**The densities of states near the Fermi level of crystals of three elements**

For 7 crystals of three elements, the table gives the densities of states near the Fermi level. These are calculated values, obtained with PBE+D3 in GPAW. The crystal structures were relaxed beforehand with PBE+D3(BJ). Only the mean atomic mass is not a calculated result. It is obtained from the chemical formula.

| crystal | mean atomic mass (u) | DOS within 0.2 eV of the Fermi level (states/eV per atom) |
|---|---|---|
| AuBiSe2 (P3m1) | 141 | 0.25 |
| Zn2Ga2Se5 (P-3m1) | 74 | 0.26 |
| SnPbBi2 (R3m) | 186 | 0.33 |
| Zn2Ga2Te5 (P-3m1) | 101 | 0.41 |
| CuSnO2 (P4mm) | 54 | 0.41 |
| AgSbCl4 (P-1) | 62 | 0.60 |
| AgSiF6 (P-1) | 31 | 0.69 |

The density of states near the Fermi level and the mean atomic mass tend to move in opposite directions, so a higher density of states near the Fermi level usually comes with a lower mean atomic mass. The trend does not hold for SnPbBi2 and AuBiSe2. With 0.33 states/eV per atom against 0.25 states/eV per atom, SnPbBi2 has the higher density of states near the Fermi level, and still its mean atomic mass, at 186 u, is higher than that of AuBiSe2, at 141 u. The density of states near the Fermi level spans from 0.25 states/eV per atom for AuBiSe2 to 0.69 states/eV per atom for AgSiF6.